For 14 crystals that contain silicon, we calculated the shear modulus, mean nearest-neighbour distance and Debye temperature with PBEsol, using GPAW, and the results are collected in the table below. No calculation is needed for the mean atomic mass, which follows from the formula of each crystal.

```
crystal	structure	mean atomic mass (u)	shear modulus (GPa)	mean nearest-neighbour distance (Å)	elastic Debye temperature (K)
SiGeO4	Cmmm	27.45	166.6	1.815	905
MoSi3C4	P3m1	28.53	141.2	1.904	849
Ti3SiC2	P6_3/mmc	32.62	150.5	2.193	826
SnSiO4	I4_1md	35.13	100.8	1.817	642
MoSiC2	P6_3mc	37.01	101.8	1.926	643
NiSi2	fluorite	38.29	51.7	2.340	464
Si3Ge2C	Cmc2_1	40.25	76.8	2.075	565
Si4GeSnC2	I-4	40.96	81.0	2.073	570
SrSi2	P4_132	47.93	30.4	2.666	346
Cd2SiGeP4	I-4	56.18	38.8	2.338	357
MoSiGe	C2/m	65.55	166.1	2.604	629
SiSn	zinc blende	73.40	38.4	2.595	321
SiSb	rock salt	74.92	48.1	2.790	343
LuYOs4Si4	Cmmm	113.71	87.0	2.530	359
```

The shear modulus ranges from 30.4 GPa for SrSi2 up to 166.6 GPa for SiGeO4. There is a broad tendency for the shear modulus to be higher in crystals whose Debye temperature is higher. The trend does not hold for MoSi3C4 and MoSiGe. Although the Debye temperature of MoSi3C4, 849 K, is higher than that of MoSiGe, 629 K, its shear modulus is lower, at 141.2 GPa against 166.1 GPa. Another case that runs against the trend involves Si3Ge2C and LuYOs4Si4. Although the Debye temperature of Si3Ge2C is higher (565 K versus 359 K), its shear modulus (76.8 GPa) is lower than that of LuYOs4Si4 (87.0 GPa). Averaged over the 3 crystals that contain molybdenum, the shear modulus is 136.4 GPa, compared with 79.1 GPa for the remaining ones.